## The effective hole mass and minimum direct gap of crystals with the half-Heusler structure

For this report I calculated the effective hole mass and minimum direct gap of 6 crystals with the half-Heusler structure, using LDA (VWN) in FLEUR, and the results are gathered in the table below. All structures had first been relaxed with PBEsol, and these relaxed structures were then used for the calculations. The mean atomic mass in the table is not a calculated result, as it follows directly from the chemical formula.

| crystal | hole mass (mₑ) | minimum direct gap (eV) | mean atomic mass (u) |
|---|---|---|---|
| TaCoSn | 1.215 | 1.5 | 119.53 |
| HfNiGe | 0.538 | 1.2 | 103.27 |
| ZrPtGe | 0.385 | 1.9 | 119.64 |
| HfPtGe | 0.314 | 1.2 | 148.73 |
| LaNiSb | 0.254 | 0.8 | 106.45 |
| LiZnP | 0.213 | 1.5 | 34.43 |

Knowing the minimum direct gap of a crystal in this table does not say much about its effective hole mass. ZrPtGe comes out with the largest minimum direct gap in the table, 1.9 eV, whilst LaNiSb has the smallest minimum direct gap, 0.8 eV.